Table of density and elastic constant C11 for crystals that contain cobalt

We ran PET-OMat-S calculations in UPET 0.3.1 for 19 crystals that contain cobalt. The table shows the resulting density and elastic constant C11.

```
crystal             density (g/cm³)  C11 (GPa)
CsLiCoF4 (P4/mmm)              3.80      95.63
CoCuS2 (R-3m)                  5.60     161.63
GaCo4AuS8 (F-43m)              5.52     169.92
Al2CoNi (Heusler)              6.00     192.95
Ti2CoSi (F-43m)                5.57     203.72
Fe6Co6NiPt (P4mm)              9.52     209.91
NbAl2Co8Ag (P3m1)              8.08     242.98
FeCoPt (I4mm)                 13.21     266.50
Co3MoSi3Ge (R3)                7.15     274.75
FeCo2Pd (P4mm)                 9.43     275.56
MnFeCo9Pt (P3m1)              10.02     286.45
Co3Pd (P-3m1)                  9.68     299.89
Co7Pd3 (P3m1)                  9.81     301.32
CdFe2Co4Si (R-3m)              8.36     306.73
CoMoGe (P-62m)                 9.30     310.54
Co6Cu5Ru3 (P3m1)               9.65     311.32
CoNi4Cu2Pt (P3m1)             10.76     317.40
TaCo3 (Cu3Au type)            12.36     323.96
CoAgW4 (R-3m)                 15.20     340.06
```

- The density is highest for CoAgW4 (15.20 g/cm³) and lowest for CsLiCoF4 (3.80 g/cm³).
- Crystals with a higher density tend to have a higher elastic constant C11 as well.
- The trend is not strict. For FeCoPt the density is 13.21 g/cm³, for CoMoGe it is 9.30 g/cm³. So FeCoPt has the higher density. But the elastic constant C11 of FeCoPt (266.50 GPa) is lower than that of CoMoGe (310.54 GPa).
- Similar density does not mean similar elastic constant C11. Fe6Co6NiPt has 9.52 g/cm³ and Co6Cu5Ru3 has 9.65 g/cm³. But the elastic constant C11 is 209.91 GPa for Fe6Co6NiPt and 311.32 GPa for Co6Cu5Ru3.